Crystals that contain sulfur: density, mean nearest-neighbour distance and minimum direct gap

The table lists the density, mean nearest-neighbour distance and minimum direct gap of 12 crystals that contain sulfur, calculated with PBE in Quantum ESPRESSO 7.5. As PBE usually gives volumes a little above measured values, the densities are expected to be slightly too low.

```
crystal,density (g/cm³),mean nearest-neighbour distance (Å),minimum direct gap (eV)
Li2ZnSnS4 (I-4),3.091,2.394,2.105
MgS (zinc blende),2.025,2.467,3.359
Zn5TeSe2S2 (I-4m2),4.842,2.450,1.005
Ba3PbS4 (Pm-3m),4.896,3.164,1.777
Mg3Hg3Se5S (Cm),5.422,2.580,0.288
NaYS2 (R-3m),3.181,2.799,3.101
CaSO4 (F-43m),1.456,1.608,4.959
CdSiGe2S5 (Cm),3.961,2.394,0.916
BiS2 (C2/m),5.934,2.444,1.302
BaZrS3 (Pnma),4.268,2.677,1.049
Pb4TeSeS2 (R3m),7.689,3.065,0.572
Mg2SeS (R3m),2.656,2.499,2.630
```

In general, the minimum direct gap decreases as the density increases, though not in every case. Compare Ba3PbS4 and CdSiGe2S5. With 4.896 g/cm³, the density of Ba3PbS4 is higher than the 3.961 g/cm³ of CdSiGe2S5, yet its minimum direct gap, 1.777 eV, is larger than 0.916 eV. The 4 crystals that contain selenium have a mean density of 5.152 g/cm³, the others one of 3.602 g/cm³. No crystal in the table exceeds the density of Pb4TeSeS2, 7.689 g/cm³, and none falls below that of CaSO4, 1.456 g/cm³.